Net spin moment per atom and density of states near the Fermi level in crystals of space group Imm2

I ran r2SCAN calculations in the unnamed code for 10 crystals of space group Imm2, and the table collects the resulting net spin moment per atom and density of states near the Fermi level. The atomic positions and cells had been relaxed with PBEsol before I ran these calculations. I should add that calculations of this kind say nothing about whether every one of these crystals can be made. Some exist only on paper.

| crystal | net moment per atom (μB) | DOS within 0.2 eV of the Fermi level (states/eV per atom) |
|---|---|---|
| VSi4C5 | 0.1 | 0.22 |
| Zr2Ti2VN5 | 0.2 | 0.42 |
| Zn2CuO3 | 0.2 | 0.45 |
| KCrSbO3 | 0.6 | 0.26 |
| FeCoTe2 | 0.9 | 0.59 |
| LaSmPt2Rh2 | 0.9 | 0.93 |
| Fe3CoNi3 | 1.7 | 0.75 |
| FeCoNi | 1.7 | 0.80 |
| Mn3FeNiPd3 | 2.1 | 0.48 |
| MnFe2Co2 | 2.3 | 0.90 |

I see a general tendency for the net spin moment per atom to be larger when the density of states near the Fermi level is higher. It is a tendency, not a law. LaSmPt2Rh2 and Mn3FeNiPd3 break the pattern. With 0.93 states/eV per atom, LaSmPt2Rh2 has the higher density of states near the Fermi level (against 0.48 states/eV per atom for Mn3FeNiPd3), while its net spin moment per atom of 0.9 μB is smaller than the 2.1 μB of Mn3FeNiPd3.